# Calculated distance to the site's neighbours and change in volume per atom for point defects in crystals that contain phosphorus

This table gathers the distance to the site's neighbours and change in volume per atom of 8 point defects in crystals that contain phosphorus, all computed at the PBEsol level with GPAW.

| crystal | crystal structure | defect | mean distance to neighbours (Å) | change in volume (%) |
|---|---|---|---|---|
| AlP | zinc blende | Mg-doped, cell of 32 atoms | 2.4921 | 1.003 |
| In6AsP5 | C222 | 10% Ge | 2.5881 | 0.900 |
| In3AsP2 | I4/mmm | 16.7% Pb | 2.8009 | 2.382 |
| LiAgP2S6 | C2 | 16.7% As | 2.2066 | -0.723 |
| Ta3Nb2VAs3P3 | C2 | 16.7% Ge | 2.5871 | 0.109 |
| HfRuP | P-62m | S-doped, cell of 27 atoms | 2.6044 | -0.183 |
| Al6As5P | Pm | Zn-doped, cell of 24 atoms | 2.4135 | -0.362 |
| In8Sb3As2P3 | Pm | 12.5% Pb | 2.8301 | 2.441 |

The spread in distance to the site's neighbours is bounded by LiAgP2S6 with 16.7% As, at 2.2066 Å, and In8Sb3As2P3 with 12.5% Pb, at 2.8301 Å. Broadly speaking, distance to the site's neighbours and change in volume per atom increase together in this table. The trend fails for S-doped HfRuP against Mg-doped AlP: S-doped HfRuP leads in distance to the site's neighbours (2.6044 Å against 2.4921 Å), but its change in volume per atom is smaller (-0.183 % against 1.003 %). Those 3 crystals that contain indium average 2.7397 Å in distance to the site's neighbours, while the remaining ones average 2.4607 Å.